Calculations with PET-OMAD-S in UPET 0.3.1 were performed for 7 crystals that contain copper, and the resulting bulk modulus, volume per atom, minimum optical phonon frequency and elastic constant C11 are collected in the table below.

| crystal | bulk modulus (GPa) | volume per atom (Å³) | min. optical phonon at Γ (cm⁻¹) | C11 (GPa) |
|---|---|---|---|---|
| Cu5Pt3 (R-3m) | 189.7 | 12.942 | 67.0 | 312 |
| AlCuRu (I4mm) | 183.0 | 12.765 | 195.9 | 203 |
| Al3Cu2Ir (P4/mmm) | 151.2 | 13.057 | 104.1 | 171 |
| CuAgAu (I4mm) | 139.4 | 14.993 | 86.8 | 201 |
| CuAgPdSb (P3m1) | 97.8 | 17.349 | 78.4 | 95 |
| CdCu2GeTe4 (I-4) | 51.0 | 28.190 | 44.6 | 66 |
| RbCu4S3 (P4/mmm) | 48.6 | 17.338 | 55.2 | 87 |

The highest elastic constant C11 in the table is found for Cu5Pt3 (312 GPa), the lowest for CdCu2GeTe4 (66 GPa). As a rule, the crystals with the higher bulk modulus are also those with the higher elastic constant C11. This does not hold for Al3Cu2Ir and CuAgAu. The bulk modulus of Al3Cu2Ir is higher (151.2 GPa against 139.4 GPa), but its elastic constant C11 is lower (171 GPa against 201 GPa).